Below are 10 films that contain cadmium. For each one, the table shows the mean nearest-neighbour distance and surface energy that come out of our SevenNet-0+D3(BJ) calculations in SevenNet.

<table>
<tr><th>crystal</th><th>crystal structure</th><th>film</th><th>mean nearest-neighbour distance (Å)</th><th>surface energy (J/m²)</th></tr>
<tr><td>ZnCdTe2(11-20)</td><td>P3m1</td><td>4.4 Å</td><td>2.6427</td><td>0.3</td></tr>
<tr><td>CdTe(10-10)</td><td>wurtzite</td><td>16.2 Å</td><td>2.7969</td><td>0.3</td></tr>
<tr><td>HgCdSe2(11-20)</td><td>P3m1</td><td>6.6 Å</td><td>2.6202</td><td>0.3</td></tr>
<tr><td>ZnCdTeSe(11-20)</td><td>R3m</td><td>6.6 Å</td><td>2.5232</td><td>0.4</td></tr>
<tr><td>ZnCdSe2(11-20)</td><td>P3m1</td><td>6.2 Å</td><td>2.4760</td><td>0.4</td></tr>
<tr><td>CdSe(110)</td><td>zinc blende</td><td>10.7 Å</td><td>2.6259</td><td>0.5</td></tr>
<tr><td>CdZnS2(11-20)</td><td>P3m1</td><td>5.9 Å</td><td>2.3481</td><td>0.6</td></tr>
<tr><td>Mg2ZnCdS4(11-20)</td><td>P3m1</td><td>8.1 Å</td><td>2.3761</td><td>0.7</td></tr>
<tr><td>MgCdS2(11-20)</td><td>R3m</td><td>6.1 Å</td><td>2.4215</td><td>0.7</td></tr>
<tr><td>AlInCdO4(11-20)</td><td>R3m</td><td>6.7 Å</td><td>1.9769</td><td>1.0</td></tr>
</table>

Surface energy and mean nearest-neighbour distance tend to pull in opposite directions here: a higher surface energy usually comes with a smaller mean nearest-neighbour distance. Not every pair follows it. CdSe(110) has a surface energy of 0.5 J/m² and ZnCdTeSe(11-20) one of 0.4 J/m², but the mean nearest-neighbour distance of CdSe(110) is 2.6259 Å, which is larger than the 2.5232 Å of ZnCdTeSe(11-20).